The table below gives substitution energy and distance to the site's neighbours for 12 germanium-doped crystals. All values were obtained from MACE-MPA-0 calculations carried out in MACE 0.3.16.

| crystal | crystal structure | defect | substitution energy (eV) | mean distance to neighbours (Å) |
|---|---|---|---|---|
| AlIn5As6 | Cm | Ge-doped, cell of 24 atoms | 0.9 | 2.60 |
| Ga4SbAs2P | R3m | Ge-doped, cell of 32 atoms | 0.1 | 2.44 |
| BaLaGaO4 | P2_12_12_1 | Ge-doped, cell of 28 atoms | 0.5 | 1.79 |
| Ga4Se3S | – | Ge-doped, sheet, cell of 32 atoms | 1.0 | 2.49 |
| SiO2 | C2 | Ge-doped, cell of 24 atoms | 3.6 | 1.76 |
| MnPTe3 | – | Ge-doped, sheet, cell of 30 atoms | -0.6 | 2.53 |
| Al2PN | R-3m | Ge-doped, cell of 28 atoms | 0.9 | 2.56 |
| ScInO3 | R32 | Ge-doped, cell of 40 atoms | 0.3 | 2.00 |
| Cu2ZnSnS4 | I-4 | Ge-doped, cell of 32 atoms | 1.8 | 2.57 |
| AlP | wurtzite | Ge-doped, cell of 36 atoms | 1.5 | 2.39 |
| AlGaO3 | R32 | Ge-doped, cell of 40 atoms | 4.2 | 1.94 |
| InS | – | Ge-doped, sheet, cell of 36 atoms | 0.9 | 2.44 |

For these crystals, knowing the substitution energy says little about the distance to the site's neighbours. Taking only the 4 crystals that contain oxygen, the mean distance to the site's neighbours comes to 1.87 Å. Over all other entries it is 2.50 Å. The values of the distance to the site's neighbours span a range between Ge-doped SiO2, at 1.76 Å, and Ge-doped AlIn5As6, at 2.60 Å. The defects are neutral, and their energies are given for atoms exchanged with the pure elements.